### Summary of effective hole mass and effective electron mass for crystals that contain silver

We calculated the effective hole mass and effective electron mass of 6 crystals that contain silver with r2SCAN, using Quantum ESPRESSO, and the results are given below. All structures had first been relaxed with PBEsol. The mean atomic mass was not a calculated result but followed from the formula.

| crystal | mean atomic mass (u) | hole mass (mₑ) | electron mass (mₑ) |
|---|---|---|---|
| Na3AgS2 (Ibam) | 40.2 | 1.28 | 0.41 |
| Cs2LiAgCl4 (P4mm) | 65.3 | 1.69 | 0.40 |
| NaAg3I4 (P-43m) | 106.8 | 0.61 | 0.24 |
| NaAgBr2 (P4/mmm) | 72.7 | 0.60 | 0.24 |
| LiTa2AgO6 (R32) | 57.3 | 1.96 | 0.61 |
| KAg3Br4 (Pm-3m) | 85.3 | 0.66 | 0.23 |

Where the effective electron mass was larger, the effective hole mass was usually larger too. This did not hold for NaAgBr2 and KAg3Br4. NaAgBr2 had a larger effective electron mass (0.24 mₑ, against 0.23 mₑ for KAg3Br4), and yet its effective hole mass was smaller: 0.60 mₑ against 0.66 mₑ. Across the table, the 3 crystals that contain sodium had a mean effective hole mass of 0.83 mₑ, and the others one of 1.44 mₑ. At the top of the range in effective hole mass stood LiTa2AgO6 with 1.96 mₑ, and at the bottom NaAgBr2 with 0.60 mₑ.